This table holds calculated density of states near the Fermi level and mean nearest-neighbour distance for 9 films with (111) faces that contain palladium. The calculations used PBEsol and were run in GPAW 26.7.0.

```
crystal       crystal structure                     film  DOS within 0.2 eV of the Fermi level (states/eV per atom)  mean nearest-neighbour distance (Å)
CuPd(111)                     –   8 Å, Pd at the surface                                                      0.407                                2.521
AgPd(111)                     –   9 Å, Pd at the surface                                                      0.544                                2.762
Au3Pd2(111)                   –  12 Å, Pd at the surface                                                      0.577                                2.806
MgScPd2(111)                  –   8 Å, Pd at the surface                                                      0.823                                2.734
MgPd3(111)           Cu3Au type                    9.0 Å                                                      0.919                                2.739
AuPd2(111)                    –  13 Å, Au at the surface                                                      1.345                                2.740
Pd2Ru(111)                    –  13 Å, Ru at the surface                                                      1.649                                2.672
Pd2Pt(111)                    –  13 Å, Pt at the surface                                                      2.155                                2.734
Pd(111)                     fcc                   11.2 Å                                                      2.215                                2.737
```

Of the crystals in the table, Au3Pd2(111) has the largest mean nearest-neighbour distance, at 2.806 Å, and CuPd(111) has the smallest mean nearest-neighbour distance, at 2.521 Å. The density of states near the Fermi level does not follow the mean nearest-neighbour distance in any clear way here. The mean nearest-neighbour distance hardly differs between MgPd3(111) (2.739 Å) and Pd(111) (2.737 Å), while the density of states near the Fermi level does: 0.919 states/eV per atom against 2.215 states/eV per atom.